**Mean nearest-neighbour distance and elastic constant C12 for a set of crystals of space group P-3m1**

The table below lists the mean nearest-neighbour distance and elastic constant C12 of 10 crystals of space group P-3m1. All values were calculated with MACE-MPA-0 in MACE.

| crystal | mean nearest-neighbour distance (Å) | C12 (GPa) |
|---|---|---|
| CsLiI2 | 3.335 | 8 |
| In3Te2S | 2.995 | 25 |
| Y2PTe2Se | 2.850 | 37 |
| CoNiTe4 | 2.578 | 48 |
| CoNiS2 | 2.337 | 95 |
| Cu5Pt | 2.566 | 117 |
| Ta2Co3Si4 | 2.341 | 135 |
| FeNi4Pd | 2.529 | 142 |
| TiVN2 | 2.101 | 183 |
| HfNb2CN2 | 2.212 | 186 |

Where the elastic constant C12 is higher, the mean nearest-neighbour distance is mostly smaller. The tendency does not hold for FeNi4Pd and CoNiS2: FeNi4Pd has the higher elastic constant C12, 142 GPa against 95 GPa, but a larger mean nearest-neighbour distance, 2.529 Å against 2.337 Å. The mean nearest-neighbour distance ranges from 2.101 Å for TiVN2 to 3.335 Å for CsLiI2.